# Table of band gaps: crystals of space group P-4m2

Using VASP at the HSEsol level, I obtained the band gaps of 8 crystals of space group P-4m2, as listed below. I took the crystal structures from earlier relaxations with LDA. Unlike the other columns, the mean atomic mass comes from the formula and not from any calculation.

```
crystal    mean atomic mass (u)  band gap (eV)
NbAlO4                     30.6           3.60
ScNbO4                     33.6           3.19
YNbO4                      41.0           3.05
LaNbO4                     49.3           2.74
MgHgSe2                    95.7           1.51
Li2Zn2AsP                  41.8           1.38
ZnHgSe2                   106.0           0.91
HgCdSe2                   117.7           0.62
```

In this table NbAlO4 has the largest band gap, 3.60 eV, and HgCdSe2 the smallest, 0.62 eV. The band gap and the mean atomic mass tend to move in opposite directions: where the band gap is larger, the mean atomic mass is mostly lower. Not every pair follows this. For LaNbO4 the band gap is 2.74 eV and for Li2Zn2AsP it is 1.38 eV, so LaNbO4 has the larger band gap, yet the mean atomic mass of LaNbO4, 49.3 u, is higher than that of Li2Zn2AsP, 41.8 u.